Calculations with SevenNet-0 in SevenNet 0.13.0 gave the mean nearest-neighbour distance and elastic constant C44 of 16 crystals that contain oxygen. The table below shows the results.

```
crystal                    mean nearest-neighbour distance (Å)  C44 (GPa)
ScInO3 (cubic perovskite)                                 2.21        5.3
SrHfRu2O6 (Fm-3m)                                         2.13       11.2
Mg4HfGeO8 (P3m1)                                          1.92       13.9
Sr2CuTeO6 (I4/m)                                          2.10       16.1
Sr3BPO3 (P6_3/mmc)                                        2.07       28.1
ZrTi2Pb3O9 (P4mm)                                         2.05       31.4
Sr2TiPbO6 (P4mm)                                          2.09       42.9
HfNbO4 (I4_1/amd)                                         2.19       45.8
NiP2O6 (P-31m)                                            1.77       51.9
W3MoO12 (P4/mmm)                                          1.93       58.3
Sr2ScTaO6 (P4/mmm)                                        2.15       62.9
In2Os2O7 (Fd-3m)                                          2.05       65.5
Na2TaNbO6 (P4/mmm)                                        2.16       67.5
SrCaHf2O6 (P4/mmm)                                        2.23       67.7
Ba2TiPbO6 (P4/mmm)                                        2.21       73.5
MgAl4CuO8 (F-43m)                                         1.94      103.0
```

Knowing the mean nearest-neighbour distance of a crystal in this table says little about its elastic constant C44.